Calculated band gap and minimum optical phonon frequency of crystals that contain nitrogen

Listed here are band gap and minimum optical phonon frequency for 15 crystals that contain nitrogen. The values were obtained from calculations with rVV10 in the unnamed code.

| crystal | band gap (eV) | min. optical phonon at Γ (cm⁻¹) |
|---|---|---|
| Pb4NClF4 (Cm) | 1.8 | 14 |
| LiC2N3 (Cmcm) | 3.8 | 41 |
| AgCNO (Cmcm) | 1.9 | 25 |
| GaB3Sb2N2 (Pmm2) | 0.0 | −531 |
| Ga2PN (P-6m2) | 0.0 | −212 |
| Al2B2AsN3 (P-6m2) | 0.0 | −448 |
| RuBN2 (P-6m2) | 0.0 | −277 |
| Al2B2PN3 (P-6m2) | 0.0 | −525 |
| H15C7N2ClO4 (P1) | 4.4 | 23 |
| MnBN2 (P-6m2) | 0.0 | −27 |
| B6SbN5 (R32) | 0.8 | −218 |
| H4C4NO (C2/c) | 2.4 | 66 |
| CuC2N3 (Cmcm) | 2.1 | 11 |
| Al2B2SbN3 (P-6m2) | 0.0 | −414 |
| H4CSN2 (Pnma) | 3.1 | −35 |

Crystals with a higher minimum optical phonon frequency mostly have a larger band gap as well. An exception is seen for Pb4NClF4 and H4CSN2: Pb4NClF4 has the higher minimum optical phonon frequency of the two (14 cm⁻¹ against −35 cm⁻¹), yet its band gap is smaller (1.8 eV against 3.1 eV).

A second departure is seen between MnBN2 and B6SbN5. The minimum optical phonon frequency is higher for MnBN2 (−27 cm⁻¹) than for B6SbN5 (−218 cm⁻¹), whereas the band gap is smaller for MnBN2 (0.0 eV) than for B6SbN5 (0.8 eV). The minimum optical phonon frequency ranges from −531 cm⁻¹ for GaB3Sb2N2 to 66 cm⁻¹ for H4C4NO.

The structure is not stable in this form wherever an imaginary phonon frequency is found. In the table, these frequencies are given as negative numbers. Calculations of this kind do not establish that every one of these crystals can be made. Some of them exist only on paper.